Here we compare 10 point defects in crystals that contain arsenic by their maximum shift of a host atom and outward shift of the neighbours. The values are not measured but calculated, with PBEsol in VASP 6.6.1.

```json
[
  {"crystal": "In4Sb3As", "crystal structure": "R3m", "defect": "Sb vacancy (site 3 of 3), cell of 31 atoms", "max. shift of a host atom (Å)": 1.0, "mean outward shift of neighbours (Å)": -0.301},
  {"crystal": "InBAsP", "crystal structure": "P3m1", "defect": "In vacancy, cell of 35 atoms", "max. shift of a host atom (Å)": 0.6, "mean outward shift of neighbours (Å)": -0.396},
  {"crystal": "GaIn4As5", "crystal structure": "R3m", "defect": "As vacancy (site 2 of 5), cell of 29 atoms", "max. shift of a host atom (Å)": 0.5, "mean outward shift of neighbours (Å)": -0.354},
  {"crystal": "AlGa2As3", "crystal structure": "Imm2", "defect": "Al vacancy, cell of 29 atoms", "max. shift of a host atom (Å)": 0.3, "mean outward shift of neighbours (Å)": -0.259},
  {"crystal": "Ga3InAsP3", "crystal structure": "P3m1", "defect": "As vacancy, cell of 31 atoms", "max. shift of a host atom (Å)": 0.2, "mean outward shift of neighbours (Å)": -0.134},
  {"crystal": "GaInSbAs", "crystal structure": "Pmm2", "defect": "As-on-Sb antisite, cell of 32 atoms", "max. shift of a host atom (Å)": 0.1, "mean outward shift of neighbours (Å)": -0.133},
  {"crystal": "LaAsTe", "crystal structure": "Pnma", "defect": "As-on-Te antisite, cell of 24 atoms", "max. shift of a host atom (Å)": 0.1, "mean outward shift of neighbours (Å)": -0.084},
  {"crystal": "ZrCuSiAs", "crystal structure": "P4/nmm", "defect": "Cu vacancy, cell of 31 atoms", "max. shift of a host atom (Å)": 0.1, "mean outward shift of neighbours (Å)": -0.047},
  {"crystal": "AlGa3As3P", "crystal structure": "R3m", "defect": "P-on-As antisite (next to 1 Al and 3 Ga), cell of 32 atoms", "max. shift of a host atom (Å)": 0.1, "mean outward shift of neighbours (Å)": -0.057},
  {"crystal": "AlGa3Sb3As", "crystal structure": "R3m", "defect": "Ga-on-Al antisite, −1.5% biaxial strain in the (0001) plane, cell of 32 atoms", "max. shift of a host atom (Å)": 0.0, "mean outward shift of neighbours (Å)": 0.000}
]
```

On the whole, the outward shift of the neighbours is smaller where the maximum shift of a host atom is larger, though the tendency is not without exceptions. The tendency has exceptions. One is the Sb vacancy in In4Sb3As, which has a larger maximum shift of a host atom than the In vacancy in InBAsP (1.0 Å against 0.6 Å) but an outward shift of the neighbours of −0.301 Å, larger than the −0.396 Å of the In vacancy in InBAsP. No crystal in the table exceeds the Ga-on-Al antisite in AlGa3Sb3As in outward shift of the neighbours, which reaches 0.000 Å there, and none falls below the In vacancy in InBAsP, at −0.396 Å.